Using SevenNet with SevenNet-l3i5, we calculated the mean nearest-neighbour distance and formation energy of 11 crystals of space group R3m. The table summarizes the values.

| crystal | mean nearest-neighbour distance (Å) | formation energy (eV/atom) |
|---|---|---|
| Mg2SeSO2 | 1.9530 | −1.1787 |
| MgGa3InCdO8 | 2.0461 | −1.8010 |
| MgRuP2 | 2.2895 | −0.1532 |
| MgOsP2 | 2.2986 | −0.0915 |
| MgZn3Se2S2 | 2.4140 | −0.9054 |
| ZnInPS | 2.4314 | −0.4625 |
| SiGe3 | 2.4323 | 0.0080 |
| ZnGeAs2 | 2.4544 | −0.1207 |
| Fe2Co2Ni | 2.4743 | 0.0473 |
| ZnAl2Ga2Pt | 2.5534 | −0.4274 |
| SiGeSn2 | 2.6149 | 0.1248 |

The largest mean nearest-neighbour distance in the table belongs to SiGeSn2 (2.6149 Å), and the smallest belongs to Mg2SeSO2 (1.9530 Å). The formation energy and the mean nearest-neighbour distance mostly move in the same direction. A crystal with a higher formation energy usually also has a larger mean nearest-neighbour distance. One exception: MgOsP2 has a higher formation energy than ZnAl2Ga2Pt (−0.0915 eV/atom against −0.4274 eV/atom), while the mean nearest-neighbour distance of MgOsP2 is smaller (2.2986 Å against 2.5534 Å). The calculations do not establish that every crystal here can be made, and a few exist only on paper.